### Volume per atom, formation energy and net spin moment per atom of crystals that contain platinum

This table holds calculated volume per atom, formation energy and net spin moment per atom for 16 crystals that contain platinum. The method was PBE, run in VASP 6.6.1. Unlike the other values, the mean atomic mass is simply worked out from the formula.

\begin{tabular}{lrrrrr}
\hline
crystal & structure & volume per atom (Å³) & formation energy (eV/atom) & net moment per atom (μB) & mean atomic mass (u) \\
\hline
LaGdPt2Bi2 & P-4m2 & 27.2 & -1.024 & 1.17 & 184.05 \\
Nb2CrPt9 & P6\_3/mmc & 15.8 & -0.503 & 0.33 & 166.13 \\
Ce2CdPt2Pb & Cm & 24.8 & -0.698 & 0.22 & 165.00 \\
TiCrPt4 & P6\_3/mmc & 16.7 & -0.240 & 0.00 & 146.70 \\
InFePt2 & P4/mmm & 16.0 & -0.241 & 0.00 & 140.21 \\
NiPt2Sb2 & Ibam & 18.1 & -0.334 & 0.00 & 138.47 \\
Fe2NiCuPt4 & Pmma & 13.9 & -0.192 & 1.09 & 126.78 \\
MnCoPt2 & Pmmm & 14.0 & -0.255 & 0.00 & 126.01 \\
VPt2Si2Ge & Fmmm & 17.2 & -0.196 & 0.00 & 94.98 \\
VNiPt2Si2 & Pmc2\_1 & 14.2 & -0.557 & 0.30 & 92.66 \\
Co2PtAs2 & Ibam & 14.6 & -0.091 & 0.00 & 92.56 \\
MnNi2Pt & Pmmm & 12.8 & -0.122 & 1.23 & 91.85 \\
CrPtSi & Pnma & 14.5 & -0.458 & 0.00 & 91.72 \\
Al2CoPt & P4/mmm & 13.2 & -0.759 & 0.19 & 76.99 \\
Fe2PtBC & Cmcm & 9.9 & 0.169 & 0.49 & 65.92 \\
Mg4MnPt & C222 & 19.5 & -0.241 & 0.20 & 57.87 \\
\hline
\end{tabular}

Fe2NiCuPt4 has a volume per atom of 13.9 Å³, and MnCoPt2 one of 14.0 Å³. That is nearly the same. Yet the net spin moment per atom is 1.09 μB for Fe2NiCuPt4 and 0.00 μB for MnCoPt2. There is no clear link between volume per atom and net spin moment per atom in this table.